# Crystals with the half-Heusler structure: volume per atom and Poisson's ratio from calculations

What you see in the table are the volume per atom and Poisson's ratio of 7 crystals with the half-Heusler structure, calculated with vdW-DF-C09 using SIESTA 5.4.2. Keep in mind that the mean atomic mass comes from the formula, not from the calculations.

| crystal | mean atomic mass (u) | volume per atom (Å³) | Poisson's ratio |
|---|---|---|---|
| HfNF | 70.50 | 11.268 | 0.383 |
| ZrNF | 41.41 | 11.540 | 0.350 |
| HfPtSi | 133.89 | 18.538 | 0.328 |
| LiGaGe | 49.76 | 18.093 | 0.214 |
| LiZnN | 28.78 | 9.656 | 0.209 |
| LiGaSi | 34.92 | 16.841 | 0.187 |
| LiZnP | 34.43 | 15.560 | 0.187 |

If we split the table, the 4 crystals that contain lithium average 0.199 in Poisson's ratio, and the others average 0.354. As a rough pattern, crystals with a higher mean atomic mass also tend to have a higher Poisson's ratio, though not every pair follows it. One pair that breaks the pattern is LiGaSi and LiZnN. The mean atomic mass of LiGaSi is 34.92 u and that of LiZnN is 28.78 u, yet the Poisson's ratio of LiGaSi, 0.187, is lower than the 0.209 of LiZnN.